The table lists substitution energy and maximum gap near the Fermi level for 12 gold-doped crystals, calculated with PBEsol in GPAW 26.7.0.

| crystal | crystal structure | defect | substitution energy (eV) | max. gap near the Fermi level (eV) |
|---|---|---|---|---|
| Mg3Zn3SeS5 | P3m1 | Au-doped, cell of 36 atoms | 2.32 | 1.170 |
| CdTe | I-4m2 | Au-doped, +0.75% biaxial strain in the (001) plane, cell of 32 atoms | 1.28 | 0.383 |
| Zn2CdSeS2 | P3m1 | Au-doped, cell of 24 atoms | 2.34 | 0.907 |
| MgZnO2 | Pmmm | Au-doped, cell of 48 atoms | 7.60 | 0.549 |
| ZnCdGe2P4 | I-4 | Au-doped, cell of 32 atoms | 0.58 | 0.822 |
| MgZnGe2O6 | R3 | Au-doped, cell of 40 atoms | 5.17 | 1.093 |
| Mg2GaAgS4 | Pmn2_1 | Au-doped, cell of 32 atoms | 0.57 | 1.953 |
| Zn5SeS4 | Cm | Au-doped, cell of 30 atoms | 2.64 | 1.489 |
| Mg2HgTe2Se | I-4m2 | Au-doped, cell of 30 atoms | 1.01 | 0.647 |
| ZnCd3Te4 | P-43m | Au-doped, cell of 32 atoms | 1.24 | 0.544 |
| In2HgSe4 | I-4 | Au-doped, cell of 35 atoms | 1.32 | 0.368 |
| MgPbSeS | R3m | Au-doped, cell of 28 atoms | 1.89 | 0.762 |

Values of substitution energy run from 0.57 eV (Au-doped Mg2GaAgS4) up to 7.60 eV (Au-doped MgZnO2). In this set, the maximum gap near the Fermi level does not follow the substitution energy in any clear way. Au-doped ZnCdGe2P4 and Au-doped Mg2GaAgS4 have nearly the same substitution energy (0.58 eV, 0.57 eV) but clearly different maximum gaps near the Fermi level (0.822 eV, 1.953 eV). Crystals that contain zinc (7 in all) average 3.13 eV in substitution energy, against 1.21 eV for the remaining ones. Defect energies are for neutral defects, with atoms exchanged with the pure elements.